The table lists the minimum direct gaps of 11 crystals of space group P4mm, calculated with PBE in FLEUR MaX-R8.1. The calculations start from structures that had already been relaxed with PBEsol. The column for mean atomic mass is derived from the formula rather than from the calculations.

| crystal | mean atomic mass (u) | minimum direct gap (eV) |
|---|---|---|
| InTlBrCl | 108.64 | 1.279 |
| PbZrO3 | 69.28 | 2.684 |
| TiSnPb2O6 | 67.70 | 2.281 |
| Ba2ZrTiO6 | 50.97 | 2.481 |
| BaTiO3 | 46.64 | 2.232 |
| YSc2InN4 | 43.71 | 0.401 |
| Y2ScGaN4 | 43.56 | 0.366 |
| SrTiO3 | 36.70 | 2.297 |
| Mg2ZnCdO4 | 36.30 | 2.199 |
| CaTiO3 | 27.19 | 2.873 |
| Na2Mg2CS | 23.11 | 0.901 |

No consistent pattern links the minimum direct gap to the mean atomic mass in these data. The largest minimum direct gap in the table belongs to CaTiO3 (2.873 eV), the smallest to Y2ScGaN4 (0.366 eV).

The series CaTiO3 2.873 eV, SrTiO3 2.297 eV, BaTiO3 2.232 eV differs only in one element, taken from successive rows of the same group. The minimum direct gap falls with each step. The 7 crystals that contain oxygen have a mean minimum direct gap of 2.435 eV, compared with 0.737 eV for the others.